# Crystals that contain barium and their band gaps

We calculated band gaps for 13 crystals that contain barium with PBEsol, using GPAW 26.7.0, and put the results in the table below. For the structures, we started from ones relaxed with LDA. The mean atomic mass is fixed by the formula alone and isn't an output of the calculations.

```
crystal               mean atomic mass (u)  band gap (eV)
BaSr2Ti3O9 (P-3m1)                   40.01          1.869
Ba2TiSnO6 (Fm-3m)                    53.72          3.146
Ba2TiSnO6 (P4mm)                     53.72          2.728
Ba4Zr3HfO12 (Im-3m)                  59.67          3.236
Ba4TiSnO8 (C2/m)                     60.28          2.917
BaSrHfSnO6 (P4mm)                    61.81          2.851
BaZr2PbO6 (Pmm2)                     62.30          3.366
BaClF (half-Heusler)                 63.93          5.999
BaSrHf2O6 (P4/mmm)                   67.79          3.634
BaSn2PbO6 (P4/mmm)                   67.79          1.426
BaHf2PbO6 (P4/mmm)                   79.75          3.498
BaZrGe2 (Pmn2_1)                     93.45          0.000
Ba4Bi3 (I-43d)                      168.04          0.000
```

There's no obvious trend connecting band gap with mean atomic mass in these data.